## Bismuth vacancies in crystals that contain oxygen: outward shift of the neighbours and maximum shift of a host atom

PBEsol calculations performed in VASP provide the outward shift of the neighbours and maximum shift of a host atom of the 18 bismuth vacancies in crystals that contain oxygen collected here.

```
crystal    crystal structure                                      defect  mean outward shift of neighbours (Å)  max. shift of a host atom (Å)
BiAsO4                I4_1/a                Bi vacancy, cell of 23 atoms                                  0.06                           0.22
ScAl2BiO6                 R3                Bi vacancy, cell of 39 atoms                                  0.09                           0.22
Bi2SO2                I4/mmm                Bi vacancy, cell of 24 atoms                                  0.12                           0.14
AlBiO3                   R3c                Bi vacancy, cell of 39 atoms                                  0.14                           0.24
Bi2SeO2               I4/mmm                Bi vacancy, cell of 24 atoms                                  0.15                           0.15
AlFeBi2O6                 R3  Bi vacancy (site 2 of 2), cell of 39 atoms                                  0.15                           0.29
ZrWBi2O8                  C2  Bi vacancy (site 2 of 2), cell of 23 atoms                                  0.18                           0.58
BiVO4                 I4_1/a                Bi vacancy, cell of 23 atoms                                  0.20                           0.54
Sc2BiClO4             P4/mmm                Bi vacancy, cell of 31 atoms                                  0.21                           0.21
NiSnBi2O6                 R3  Bi vacancy (site 2 of 2), cell of 29 atoms                                  0.22                           0.41
Al4Bi2O9                Pbam                Bi vacancy, cell of 29 atoms                                  0.22                           0.54
CoSnBi2O6                 R3  Bi vacancy (site 2 of 2), cell of 29 atoms                                  0.25                           0.75
BiFeO3                   R3c                Bi vacancy, cell of 29 atoms                                  0.25                           0.31
Na3BiO4                 P2/c                Bi vacancy, cell of 31 atoms                                  0.26                           0.32
Li2NbBiO6                 R3                Bi vacancy, cell of 39 atoms                                  0.28                           0.56
Si3Bi4O12              I-43d                Bi vacancy, cell of 37 atoms                                  0.28                           0.40
TiPbBi2O6                 R3  Bi vacancy (site 1 of 2), cell of 29 atoms                                  0.30                           0.89
LaFeBi2O6                 R3  Bi vacancy (site 1 of 2), cell of 29 atoms                                  0.32                           0.52
```

The Bi vacancy in LaFeBi2O6 and the Bi vacancy in BiAsO4 mark the two ends of the outward shift of the neighbours range, at 0.32 Å and 0.06 Å respectively. Outward shift of the neighbours and maximum shift of a host atom are positively correlated in this set: crystals whose outward shift of the neighbours is larger mostly have a larger maximum shift of a host atom. The trend does not hold for the Bi vacancy in Na3BiO4 and the Bi vacancy in ZrWBi2O8. Although the outward shift of the neighbours of the Bi vacancy in Na3BiO4, 0.26 Å, is larger than that of the Bi vacancy in ZrWBi2O8, 0.18 Å, the maximum shift of a host atom of the Bi vacancy in Na3BiO4 (0.32 Å) is smaller than that of the Bi vacancy in ZrWBi2O8 (0.58 Å).